On the mean nearest-neighbour distance and formation energy of crystals that contain germanium

r2SCAN calculations in GPAW give the mean nearest-neighbour distance and formation energy shown below for 7 crystals that contain germanium. The column of mean atomic mass needs no calculation, since the formula fixes it.

```
crystal	structure	mean atomic mass (u)	mean nearest-neighbour distance (Å)	formation energy (eV/atom)
Ge5Pb3	C222	123.1	2.75	0.2928
Si3GeSn2	Imm2	65.7	2.48	0.1221
WSiGe	Fdd2	94.9	2.63	0.0786
VWSi3Ge	Cm	65.3	2.59	-0.2466
W2Mo2Si7Ge	P4mm	69.1	2.59	-0.3257
SiGeSn2Se4S4	C2	65.2	2.27	-0.4638
Hf2Ge	I4/mcm	143.2	2.77	-0.7224
```

The largest mean nearest-neighbour distance belongs to Hf2Ge (2.77 Å), the smallest to SiGeSn2Se4S4 (2.27 Å). Where the mean atomic mass is higher, the mean nearest-neighbour distance is usually larger too. Compared with VWSi3Ge, Si3GeSn2 has a higher mean atomic mass (65.7 u, 65.3 u) and still a smaller mean nearest-neighbour distance (2.48 Å, 2.59 Å).

Calculations of this kind do not show whether all of these crystals can be made, and some exist only on paper.